Using SevenNet with SevenNet-0, the mean nearest-neighbour distance and density were calculated for 11 crystals of three elements, and the results are gathered in the table. Unlike the other columns, the mean atomic mass comes from the formula alone rather than from the calculations.

```
crystal	structure	mean nearest-neighbour distance (Å)	density (g/cm³)	mean atomic mass (u)
In3Ag5O4	Pm	2.1432	7.286	78.98
GaIn3P4	P3m1	2.5050	4.472	67.26
LaHS	P4/nmm	2.6242	5.187	57.33
ZrHfO4	P2_1	2.0983	7.751	55.62
Co4Si3Ge	P2_1	2.3308	7.251	49.08
Zr3TiN4	Pm-3m	2.2746	6.660	47.20
TiNiSi4	R-3m	2.3680	4.041	36.48
ScNiO3	R-3c	1.9672	4.969	30.33
Li2Cu3F6	C2/m	1.8865	3.958	28.96
NaCrO2	C2/m	2.1383	4.120	26.75
MnSO4	Cmcm	1.5951	3.294	25.17
```

Broadly, crystals with a larger mean nearest-neighbour distance also tend to have a higher mean atomic mass. Still, there are departures from the trend, such as TiNiSi4 and In3Ag5O4. Here TiNiSi4 has the larger mean nearest-neighbour distance, at 2.3680 Å against 2.1432 Å, while its mean atomic mass is lower, at 36.48 u against 78.98 u. The mean nearest-neighbour distance of In3Ag5O4, 2.1432 Å, is close to that of NaCrO2, 2.1383 Å. Their mean atomic mass values, however, are clearly apart (78.98 u for In3Ag5O4 and 26.75 u for NaCrO2). Among these crystals, LaHS has the largest mean nearest-neighbour distance at 2.6242 Å, while MnSO4 has the smallest at 1.5951 Å.